Values of mean nearest-neighbour distance and density of states near the Fermi level in films that contain phosphorus

The table covers 8 films that contain phosphorus. Their mean nearest-neighbour distance and density of states near the Fermi level were obtained from calculations with PBEsol in GPAW.

\begin{tabular}{lrrrr}
\hline
crystal & crystal structure & film & mean nearest-neighbour distance (Å) & DOS within 0.2 eV of the Fermi level (states/eV per atom) \\
\hline
GeP3(10-11) & R-3m & 5.1 Å & 2.268 & 0.2 \\
ZrP2(010) & Pnma & 5.2 Å & 2.341 & 0.2 \\
MoP(11-20) & WC type & 4.8 Å & 2.398 & 0.4 \\
WP2(100) & Cmc2\_1 & 9.5 Å & 2.269 & 0.6 \\
SrZrPI(11-20) & R3m & 6.1 Å & 2.745 & 0.7 \\
RuP(100) & – & 8 Å, P at the surface & 2.315 & 0.8 \\
Mn3AsP2(100) & – & 8 Å, As at the surface & 2.296 & 0.8 \\
VP(10-10) & – & 8 Å, P at the surface & 2.327 & 0.9 \\
\hline
\end{tabular}

ZrP2(010) and VP(10-10) are close in mean nearest-neighbour distance, at 2.341 Å and 2.327 Å, yet their density of states near the Fermi level differs markedly, 0.2 states/eV per atom for ZrP2(010) and 0.9 states/eV per atom for VP(10-10). Mean nearest-neighbour distance and density of states near the Fermi level show no consistent trend with respect to each other here.